# Band gap and mean nearest-neighbour distance for crystals of space group I-42d

This page collects calculated band gap and mean nearest-neighbour distance for 13 crystals of space group I-42d. The calculations used r2SCAN as implemented in the unnamed plane-wave code. Mean atomic masses come directly from the formulas, not from the calculations.

| crystal | mean atomic mass (u) | band gap (eV) | mean nearest-neighbour distance (Å) |
|---|---|---|---|
| Hf2AlPt2Sb | 149.31 | 1.147 | 2.6667 |
| TlCuTe2 | 130.78 | 0.000 | 2.6601 |
| CaLa2Te4 | 118.33 | 1.598 | 3.2158 |
| Ti2GaPt2Sb | 112.90 | 0.925 | 2.5852 |
| Sc2SnTe | 84.06 | 0.562 | 2.8318 |
| LiInSe2 | 69.93 | 2.120 | 2.5656 |
| GaAlAs2 | 61.64 | 1.796 | 2.4565 |
| CaSiAs2 | 54.50 | 1.248 | 2.4939 |
| CdSiP2 | 50.61 | 1.604 | 2.3338 |
| GaCuS2 | 49.35 | 1.251 | 2.2942 |
| SiS2 | 30.74 | 3.535 | 2.1380 |
| BeGeN2 | 27.41 | 3.793 | 1.7937 |
| Si2GeN4 | 26.40 | 3.909 | 1.7554 |

Sorting by band gap roughly reverses the order by mean atomic mass: a larger band gap mostly goes with a lower mean atomic mass. Compare LiInSe2 and GaCuS2: the band gap of LiInSe2 is larger (2.120 eV against 1.251 eV), while its mean atomic mass of 69.93 u is higher than the 49.35 u of GaCuS2. The mean band gap is 0.720 eV for the 3 crystals that contain tellurium and 2.133 eV for all others. Si2GeN4 has the largest band gap, at 3.909 eV. TlCuTe2 has the smallest, at 0.000 eV.